The table holds calculated maximum zone-centre phonon frequency without LO shift, elastic constant C11 and elastic constant C33. It covers 11 crystals that contain tungsten. The calculations used MACE-MPA-0 in MACE 0.3.16.

```
crystal   structure  max. phonon at Γ, no LO shift (cm⁻¹)  C11 (GPa)  C33 (GPa)
HfWSe8         P422                                197.63      94.20      120.9
WSn2         P6_422                                154.24     152.17      229.2
Nb3W         P4/mmm                                225.74     347.25      317.2
MnWAs        P4/nmm                                294.02     147.39      346.7
TiAlWC       P6_3mc                                621.17     373.33      347.0
Nb3W2Si3   P6_3/mcm                                393.52     388.80      436.7
Co6RuW        P-6m2                                251.70     417.94      469.6
ZrW4N5         I4/m                                575.00     294.23      614.3
WMo7N8        P-6m2                                622.08     682.18      864.5
W3Mo5N8       P-6m2                                617.39     723.53      914.8
WN          WC type                                577.93     801.57      980.0
```

In most cases a higher elastic constant C33 goes with a higher elastic constant C11. This is a tendency, not a law. Compare ZrW4N5 and TiAlWC. The elastic constant C33 of ZrW4N5 is higher: 614.3 GPa against 347.0 GPa. But its elastic constant C11 is lower: 294.23 GPa against 373.33 GPa. Of all entries, WN has the highest elastic constant C33: 980.0 GPa. At the other end is HfWSe8, with 120.9 GPa.